Outward shift of the neighbours and defect formation energy of copper vacancies, computed values

Listed here are 8 copper vacancies together with their outward shift of the neighbours and defect formation energy, which were computed with PET-OMAD-S using UPET 0.3.1.

```
crystal     crystal structure                                      defect  mean outward shift of neighbours (Å)  defect formation energy (eV)
CuGeAs           half-Heusler                Cu vacancy, cell of 23 atoms                                  -0.2                         0.062
CdCu2SiSe4                I-4  Cu vacancy (site 2 of 2), cell of 31 atoms                                  -0.1                         0.082
Al4CuPt3                   R3                Cu vacancy, cell of 31 atoms                                  -0.1                         0.448
CuPt                     R-3m                Cu vacancy, cell of 31 atoms                                   0.0                         0.867
CaCu5                  P6/mmm  Cu vacancy (8-fold site), cell of 35 atoms                                   0.0                         1.055
ZrCuSi2                P4/nmm                Cu vacancy, cell of 31 atoms                                  -0.1                         1.300
Al6CuPt2                P-3m1                Cu vacancy, cell of 35 atoms                                   0.0                         1.478
CdCu3S4                  P3m1  Cu vacancy (site 2 of 3), cell of 31 atoms                                   0.2                         1.828
```

The defect formation energy ranges from 0.062 eV for the Cu vacancy in CuGeAs up to 1.828 eV for the Cu vacancy in CdCu3S4. The outward shift of the neighbours and the defect formation energy tend to rise together: where the outward shift of the neighbours is larger, the defect formation energy is mostly higher too. This is not without exceptions. The Cu vacancy in CuPt, whose outward shift of the neighbours of 0.0 Å is larger than that of the Cu vacancy in ZrCuSi2 (-0.1 Å), has a defect formation energy of 0.867 eV, which is lower than the 1.300 eV of the Cu vacancy in ZrCuSi2. The energies listed are for neutral defects, where atoms are exchanged with the pure elements.